For 7 crystals that contain indium, band gap, mean nearest-neighbour distance and Debye temperature were calculated with revPBE in SIESTA and are tabulated below.

```
crystal	structure	band gap (eV)	mean nearest-neighbour distance (Å)	elastic Debye temperature (K)
InPt3	Cu3Au type	0.0	2.88	248.33
YIn2N3	P-3m1	0.6	2.41	464.47
InBN2	P-4m2	0.8	1.81	625.86
ScInN2	P-4m2	1.3	2.15	395.92
InAs	zinc blende	0.0	2.72	231.81
ScInO3	cubic perovskite	0.0	2.21	398.24
In8CoCuPd2	P422	0.0	2.81	198.83
```

Among these crystals, InBN2 shows the highest Debye temperature and In8CoCuPd2 the lowest, with 625.86 K and 198.83 K. A larger mean nearest-neighbour distance tends to go with a lower Debye temperature.

YIn2N3 and ScInN2 run against this trend. The mean nearest-neighbour distance of YIn2N3 is larger (2.41 Å against 2.15 Å), but its Debye temperature is higher (464.47 K against 395.92 K). A mean Debye temperature of 495.42 K holds for the 3 crystals that contain nitrogen, compared with 269.30 K for the others. Measured band gaps are usually larger than those calculated with revPBE.